**Summary of volume per atom and density in crystals of space group Im-3**

Using UPET 0.3.1 with PET-MAD-S 1.6, we computed the volume per atom and density of 10 crystals of space group Im-3. The table summarizes the results.

| crystal | volume per atom (Å³) | density (g/cm³) |
|---|---|---|
| CoP3 | 14.379 | 4.38 |
| LaRu4P12 | 15.595 | 5.73 |
| LaOs4P12 | 15.692 | 7.91 |
| NbAl12 | 17.052 | 3.12 |
| LaOs4As12 | 18.685 | 9.40 |
| CoSb3 | 23.245 | 7.58 |
| LaOs4Sb12 | 24.126 | 9.56 |
| RhSb3 | 25.155 | 7.73 |
| IrSb3 | 25.300 | 9.15 |
| LaOs4Bi12 | 27.070 | 12.30 |

On the whole, entries whose volume per atom is larger also show a higher density. RhSb3 runs against this trend: its volume per atom is larger than that of LaOs4As12 (25.155 Å³ against 18.685 Å³), yet its density, at 7.73 g/cm³, is lower than the 9.40 g/cm³ of LaOs4As12. Likewise, the density of NbAl12 is lower than that of LaRu4P12 (3.12 g/cm³ against 5.73 g/cm³), even though NbAl12 has the larger volume per atom, 17.052 Å³ compared with 15.595 Å³. Dividing the mean atomic mass by the volume per atom gives the density. For mass in u and volume in Å³, a factor of 1.6605 converts the result to g/cm³. The largest volume per atom in the table belongs to LaOs4Bi12 (27.070 Å³), the smallest to CoP3 (14.379 Å³). In the series LaOs4P12 15.692 Å³, LaOs4As12 18.685 Å³, LaOs4Sb12 24.126 Å³, LaOs4Bi12 27.070 Å³, each step down the group brings a rise in volume per atom. Averaged over the 3 entries that contain phosphorus, the volume per atom is 15.222 Å³. For the rest it is 22.948 Å³.